### Distance to the site's neighbours, change in volume per atom and substitution energy: values for point defects in crystals that contain gallium

Listed here are 17 point defects in crystals that contain gallium with their distance to the site's neighbours, change in volume per atom and substitution energy. The values were calculated with SevenNet-0, using SevenNet.

```json
[
  {"crystal": "GaCuO2", "crystal structure": "P6_3/mmc", "defect": "Ti-doped, cell of 32 atoms", "mean distance to neighbours (Å)": 2.012, "change in volume (%)": 0.8, "substitution energy (eV)": -2.9},
  {"crystal": "GaInCu2O4", "crystal structure": "P-3m1", "defect": "Mg-doped, cell of 32 atoms", "mean distance to neighbours (Å)": 2.163, "change in volume (%)": 1.0, "substitution energy (eV)": -1.6},
  {"crystal": "Ga3AlN4", "crystal structure": "P3m1", "defect": "O-doped, cell of 32 atoms", "mean distance to neighbours (Å)": 2.055, "change in volume (%)": 1.1, "substitution energy (eV)": -1.6},
  {"crystal": "AlGa2Sb3", "crystal structure": "I-4m2", "defect": "Zn-doped, −1% biaxial strain in the (001) plane, cell of 30 atoms", "mean distance to neighbours (Å)": 2.658, "change in volume (%)": -0.2, "substitution energy (eV)": 0.0},
  {"crystal": "GaInSb2", "crystal structure": "P-4m2", "defect": "Cd-doped, cell of 32 atoms", "mean distance to neighbours (Å)": 2.841, "change in volume (%)": 0.8, "substitution energy (eV)": 0.0},
  {"crystal": "GaIn2Sb3", "crystal structure": "P3m1", "defect": "Sn-doped, cell of 24 atoms", "mean distance to neighbours (Å)": 2.901, "change in volume (%)": 0.6, "substitution energy (eV)": 0.3},
  {"crystal": "Al3Ga", "crystal structure": "Cmmm", "defect": "Si-doped, cell of 32 atoms", "mean distance to neighbours (Å)": 2.841, "change in volume (%)": -0.2, "substitution energy (eV)": 0.4},
  {"crystal": "AlGaAsP", "crystal structure": "P3m1", "defect": "Si-doped, cell of 32 atoms", "mean distance to neighbours (Å)": 2.391, "change in volume (%)": -0.4, "substitution energy (eV)": 0.6},
  {"crystal": "Al4Ga4As5P3", "crystal structure": "Pm", "defect": "Cd-doped, cell of 32 atoms", "mean distance to neighbours (Å)": 2.568, "change in volume (%)": 1.7, "substitution energy (eV)": 0.8},
  {"crystal": "Al6GaSbP6", "crystal structure": "R3m", "defect": "Hg-doped, cell of 42 atoms", "mean distance to neighbours (Å)": 2.691, "change in volume (%)": 0.4, "substitution energy (eV)": 0.9},
  {"crystal": "Ga5As4P", "crystal structure": "R3m", "defect": "Sn-doped, cell of 30 atoms", "mean distance to neighbours (Å)": 2.580, "change in volume (%)": 1.2, "substitution energy (eV)": 1.0},
  {"crystal": "Nb3Ga", "crystal structure": "Pm-3n", "defect": "Cd-doped, cell of 32 atoms", "mean distance to neighbours (Å)": 2.984, "change in volume (%)": 1.0, "substitution energy (eV)": 1.6},
  {"crystal": "GaP", "crystal structure": "zinc blende", "defect": "W-doped, cell of 32 atoms", "mean distance to neighbours (Å)": 2.317, "change in volume (%)": -0.2, "substitution energy (eV)": 2.0},
  {"crystal": "Ga5InN6", "crystal structure": "P3m1", "defect": "As-doped, cell of 36 atoms", "mean distance to neighbours (Å)": 2.394, "change in volume (%)": 4.6, "substitution energy (eV)": 3.6},
  {"crystal": "GaAlN2", "crystal structure": "Pmc2_1", "defect": "Zn-doped, cell of 32 atoms", "mean distance to neighbours (Å)": 2.033, "change in volume (%)": 1.3, "substitution energy (eV)": 3.6},
  {"crystal": "ScAlGa2O6", "crystal structure": "R3", "defect": "Ge-doped, cell of 40 atoms", "mean distance to neighbours (Å)": 1.944, "change in volume (%)": 0.8, "substitution energy (eV)": 4.2},
  {"crystal": "Al3GaO6", "crystal structure": "Cm", "defect": "H-doped, cell of 40 atoms", "mean distance to neighbours (Å)": 2.104, "change in volume (%)": 0.8, "substitution energy (eV)": 4.9}
]
```

Within this set, knowing the distance to the site's neighbours of a crystal says little about its change in volume per atom. Defect energies are given for neutral defects, with atoms exchanged with the pure elements.